Data for crystals of space group P3m1: calculated densities of states at the Fermi level

Listed here are 8 crystals of space group P3m1 with their densities of states at the Fermi level. These are calculated values, obtained with LDA in GPAW 26.7.0, not measurements. The crystal structures were relaxed beforehand with rVV10, a different method from the one used for the values here. Unlike the other columns, the mean atomic mass was not calculated but simply taken from the formula.

| crystal | mean atomic mass (u) | DOS at the Fermi level (states/eV per atom) |
|---|---|---|
| GaInGe2Te5 | 107.53 | 0.4 |
| Re2SeS3 | 91.26 | 0.9 |
| NbWTe2S2 | 99.34 | 0.8 |
| ReSnSeS3 | 80.01 | 0.6 |
| WSnSeS3 | 79.62 | 0.4 |
| Mn2PBr | 55.19 | 0.6 |
| ScInGe2Te5 | 104.78 | 0.1 |
| Mn2PCl | 44.08 | 0.4 |

Among these crystals the density of states at the Fermi level is highest for Re2SeS3 and lowest for ScInGe2Te5, with values of 0.9 states/eV per atom and 0.1 states/eV per atom. The mean atomic mass does not follow the density of states at the Fermi level in any clear way across the crystals listed. Of the crystals listed, 4 contain sulfur. Their mean density of states at the Fermi level is 0.7 states/eV per atom, while that of the others is 0.4 states/eV per atom.